Each row is one of 14 point defects in crystals that contain titanium, with its calculated change in volume per atom, distance to the site's neighbours and maximum atomic spin moment. The method was r2SCAN, and the program was the unnamed code.

| crystal | crystal structure | defect | change in volume (%) | mean distance to neighbours (Å) | max. spin moment of an atom (μB) |
|---|---|---|---|---|---|
| TiAlRu2 | Heusler | Mn-doped, cell of 32 atoms | -0.623 | 2.58 | 3.0 |
| TiNiO3 | R-3 | 25% Fe | 0.782 | 2.09 | 3.5 |
| Hf3Ti3N4O6 | Amm2 | 8.33% Cl | 3.335 | 2.61 | 0.4 |
| TiAu2 | I4/mmm | Pt-doped, cell of 27 atoms | -0.620 | 2.80 | 0.6 |
| La2Ti2O7 | Cmc2_1 | Fe-doped, cell of 44 atoms | -0.652 | 1.92 | 3.0 |
| LaTiO3 | Pnma | Mn-doped, cell of 40 atoms | 1.661 | 2.12 | 4.2 |
| Ti | hcp | Cr-doped, cell of 36 atoms | -0.315 | 2.89 | 3.4 |
| TiSiC2 | R3m | N-doped, cell of 48 atoms | -0.352 | 1.98 | 0.1 |
| BaTiO3 | R3m | Na-doped, cell of 45 atoms | -1.217 | 2.84 | 0.0 |
| TiPt3 | Cu3Au type | Fe-doped, cell of 32 atoms | -0.646 | 2.73 | 2.7 |
| SrTiO3 | cubic perovskite | In-doped, cell of 40 atoms | -0.145 | 2.77 | 0.5 |
| TiO2 | rutile | 3.12% Br | 4.035 | 2.44 | 0.1 |
| TiNbO4 | I-4m2 | Zr-doped, cell of 30 atoms | 2.635 | 2.09 | 0.5 |
| Mg2TiO4 | spinel | 12.5% Cl | 9.052 | 2.42 | 0.4 |

No clear link between maximum atomic spin moment and change in volume per atom appears here. The largest maximum atomic spin moment belongs to Mn-doped LaTiO3 (4.2 μB), and the smallest maximum atomic spin moment to Na-doped BaTiO3 (0.0 μB).